Calculations with PBE in CP2K gave the net spin moments per atom listed here for 10 crystals of space group R3. Structures used here come from an earlier relaxation with PBEsol. Unlike the other columns, the mean atomic mass follows directly from each formula.

```
crystal,mean atomic mass (u),net moment per atom (μB)
TiCo2SnO6,38,0.60
ZrFe2PbO6,51,0.00
Ti2MnNiO6,31,0.48
GaFeSb2O6,47,0.50
AlFeBi2O6,60,0.50
TiNiBi2Te6,129,0.00
MnGa3Co3Pb,81,0.65
TiMnAl2O6,25,0.50
BaZrFe2O6,44,0.00
VCr2AlSe6,66,0.80
```

Of the crystals, 3 contain aluminium. Their mean net spin moment per atom is 0.60 μB, compared with 0.32 μB for the remainder. The net spin moment per atom and the mean atomic mass show no clear relation in this table.